We calculated the elastic constant C44, Poisson's ratio, density and Young's modulus of 15 crystals that contain caesium with CHGNet 0.3.0, using the chgnet package, and collect the results here.

| crystal | structure | C44 (GPa) | Poisson's ratio | density (g/cm³) | Young's modulus (GPa) |
|---|---|---|---|---|---|
| CsGaTc2O6 | P4/mmm | 40.3 | 0.314 | 6.037 | 170.3 |
| CsGaRu2O6 | P4/mmm | 34.1 | 0.329 | 6.179 | 157.5 |
| CsK2ScV2O8 | P-3m1 | 20.3 | 0.280 | 3.397 | 58.3 |
| Cs3ScV2O8 | P-3m1 | 10.8 | 0.318 | 4.242 | 42.8 |
| CsSnF3 | cubic perovskite | 6.7 | 0.331 | 4.736 | 29.6 |
| CsGeCl3 | cubic perovskite | 6.4 | 0.345 | 3.374 | 28.3 |
| CsScMo2O8 | P-3m1 | 7.7 | 0.235 | 3.243 | 27.4 |
| CsYWMoO8 | P3m1 | 6.2 | 0.266 | 3.813 | 20.3 |
| Cs2SnF6 | P-3m1 | 6.8 | 0.338 | 4.360 | 19.3 |
| CsGeBr3 | cubic perovskite | 6.4 | 0.368 | 4.210 | 16.4 |
| CsRbSiF6 | F-43m | 5.0 | 0.347 | 3.478 | 13.9 |
| CsRbGeF6 | F-43m | 3.8 | 0.350 | 3.702 | 12.7 |
| CsGeI3 | cubic perovskite | 4.2 | 0.405 | 4.468 | 11.4 |
| Cs2NiF6 | Fm-3m | 5.0 | 0.402 | 3.942 | 9.4 |
| Cs2AuPtF6 | Fm-3m | 5.0 | 0.476 | 6.499 | 5.8 |

In this table, Cs2AuPtF6 has the highest Poisson's ratio, at 0.476, and CsScMo2O8 the lowest, at 0.235. On the whole, a higher Poisson's ratio goes with a lower Young's modulus, but not in every case. Compare CsGaRu2O6 and CsScMo2O8. The Poisson's ratio is higher for CsGaRu2O6 (0.329 against 0.235), but the Young's modulus of CsGaRu2O6 is higher (157.5 GPa against 27.4 GPa), contrary to the trend. Along CsGeCl3 0.345, CsGeBr3 0.368, CsGeI3 0.405, where one element moves down its group and the rest stays the same, the Poisson's ratio goes up at every step.